## Results for crystals of three elements: maximum atomic spin moments

This page collects calculated maximum atomic spin moments for 12 crystals of three elements. The calculations used PBE as implemented in CP2K. All calculations start from structures relaxed with PBEsol. The column for mean atomic mass is taken from the formula of each crystal rather than calculated.

\begin{tabular}{lrr}
\hline
crystal & max. spin moment of an atom (μB) & mean atomic mass (u) \\
\hline
FeSbO3 (P4mm) & 4.374 & 45.1 \\
NbCrS4 (Cmmm) & 2.634 & 45.5 \\
Co6Si5Ge (Pmm2) & 0.475 & 47.2 \\
BaMnO3 (P6\_3/mmc) & 2.814 & 48.1 \\
HfVO4 (Pmn2\_1) & 1.126 & 48.9 \\
MnSn2O4 (I4/mmm) & 2.629 & 50.9 \\
Y2Fe17C3 (R-3m) & 2.624 & 52.9 \\
Co3Ge2S2 (R-3m) & 0.264 & 55.2 \\
VMoSi (half-Heusler) & 1.512 & 58.3 \\
MnZnAs (P4/nmm) & 3.540 & 65.1 \\
CrNiSe2 (P-3m1) & 3.239 & 67.2 \\
Fe2PdPt (Pmmm) & 3.023 & 103.3 \\
\hline
\end{tabular}

At the two ends of the maximum atomic spin moment range are FeSbO3, with 4.374 μB, and Co3Ge2S2, with 0.264 μB. No clear trend connects the maximum atomic spin moment with the mean atomic mass here. Crystals that contain iron (3 of them) average 3.340 μB in maximum atomic spin moment, compared with 2.026 μB for the remaining entries.